## Single layers: mean nearest-neighbour distance, band gap, ionisation energy and electron affinity

For 9 single layers, the mean nearest-neighbour distance, band gap, ionisation energy and electron affinity given here were calculated with PBE+D4, using VASP.

| crystal | mean nearest-neighbour distance (Å) | band gap (eV) | ionisation energy (eV) | electron affinity (eV) |
|---|---|---|---|---|
| MgCl2 | 2.505 | 6.08 | 8.2 | 2.143 |
| BiClO | 2.568 | 2.78 | 7.4 | 4.642 |
| InS | 2.533 | 1.90 | 6.4 | 4.501 |
| InSe | 2.660 | 1.64 | 6.0 | 4.354 |
| Bi2Se3 | 2.899 | 0.94 | 5.9 | 4.995 |
| Sb2S3 | 2.702 | 0.75 | 5.8 | 5.053 |
| AgI | 2.894 | 2.06 | 5.6 | 3.553 |
| InTe | 2.821 | 1.64 | 5.5 | 3.831 |
| Sb2Se3 | 2.829 | 0.59 | 5.4 | 4.794 |

With 5.053 eV, Sb2S3 shows the largest electron affinity of the set, while MgCl2, with 2.143 eV, shows the smallest. A tendency can be seen for the electron affinity to be smaller in those crystals whose band gap is larger. One departure from this pattern concerns BiClO and InTe. The band gap of BiClO is larger (2.78 eV against 1.64 eV), while its electron affinity is larger (4.642 eV against 3.831 eV).